Each row of the table is one of 11 crystals of three elements. The columns give the maximum atomic spin moment and density of states near the Fermi level. All entries were obtained with r2SCAN in the unnamed plane-wave code.

| crystal | structure | max. spin moment of an atom (μB) | DOS within 0.2 eV of the Fermi level (states/eV per atom) |
|---|---|---|---|
| VPO4 | Cmmm | 1.5 | 0.180 |
| VPbO2 | R-3m | 1.6 | 0.513 |
| MnAg2N2 | P-3m1 | 2.6 | 0.235 |
| TiVO4 | Cmmm | 0.8 | 0.445 |
| TmInCu2 | Heusler | 1.7 | 2.233 |
| InFeCo2 | Heusler | 3.1 | 0.673 |
| FeCoB2 | Pmn2_1 | 1.9 | 0.445 |
| TiAl2Ni | Heusler | 1.2 | 0.637 |
| AlFe3C | Pm-3m | 1.9 | 0.744 |
| TaFeRu2 | Heusler | 3.5 | 0.284 |
| FeCo4Ni4 | I4/mmm | 3.0 | 0.966 |

The density of states near the Fermi level and the maximum atomic spin moment show no clear relation in this table. TmInCu2 has the highest density of states near the Fermi level of the table, 2.233 states/eV per atom. VPO4 has the lowest, 0.180 states/eV per atom.